## Band gaps of crystals that contain oxygen

Below are the band gaps of 10 crystals that contain oxygen. They come from r2SCAN+rVV10 calculations in VASP. We used structures relaxed with PBE+D3(BJ). The mean atomic mass follows directly from the composition. It is not computed.

```
crystal    structure  mean atomic mass (u)  band gap (eV)
CrO3            Ama2                  25.0            2.2
CdSn5O6           Cm                  66.8            0.5
Nb2O5           Pmmn                  38.0            2.7
HgO           P3_221                 108.3            1.4
AuHg3O2         Pmma                 138.5            0.0
CdMoTeO6     P-42_1m                  48.0            3.4
MgSnO2        P4/nmm                  43.8            1.7
TlHg3O2         Pmma                 139.7            0.0
HfTiO4         P-3m1                  48.4            2.7
HfTiGe2O8       Pmm2                  41.6            2.6
```

- On average, the band gap is 0.5 eV for the 3 crystals that contain mercury. For the rest, it is 2.3 eV.
- In most cases, a larger band gap goes with a lower mean atomic mass.
- CdMoTeO6 and CrO3 go against this trend. The band gap of CdMoTeO6 is larger (3.4 eV against 2.2 eV). Yet its mean atomic mass is higher: 48.0 u against 25.0 u.
- Likewise, HfTiO4 has a larger band gap than MgSnO2 (2.7 eV vs. 1.7 eV) but a higher mean atomic mass (48.4 u vs. 43.8 u).